Computed elastic constant C11 and longitudinal speed of sound in a set of crystals of two elements

Listed here are 15 crystals of two elements together with their elastic constant C11 and longitudinal speed of sound. The values were computed with PET-OMAD-S in UPET 0.3.1.

```
crystal	structure	C11 (GPa)	longitudinal speed of sound (km/s)
Ge3Sn	P-4m2	97.78	4.1
Ag2Bi	R-3m	93.97	3.1
CdSe	zinc blende	62.04	3.5
TaB	rock salt	553.05	5.9
ZrAg	P4/nmm	137.73	4.5
TaN	rock salt	729.15	6.1
CsBr	rock salt	28.61	2.3
InC	rock salt	259.18	5.8
GeO2	P4_12_12	40.80	3.6
Au2Bi	cubic Laves	147.46	3.1
CsF	rock salt	47.89	2.9
Al3Pt2	P-3m1	245.82	5.1
Ag3Pt	P6_3/mmc	204.17	3.9
NbW2	cubic Laves	345.23	4.9
InNi	CsCl type	150.90	4.3
```

Of all entries, TaN has the highest elastic constant C11 (729.15 GPa) and CsBr the lowest (28.61 GPa). The data show that a higher longitudinal speed of sound is usually found alongside a higher elastic constant C11. An exception is found in Ag3Pt and ZrAg: the elastic constant C11 of Ag3Pt is higher (204.17 GPa against 137.73 GPa), but its longitudinal speed of sound of 3.9 km/s is lower than the 4.5 km/s of ZrAg.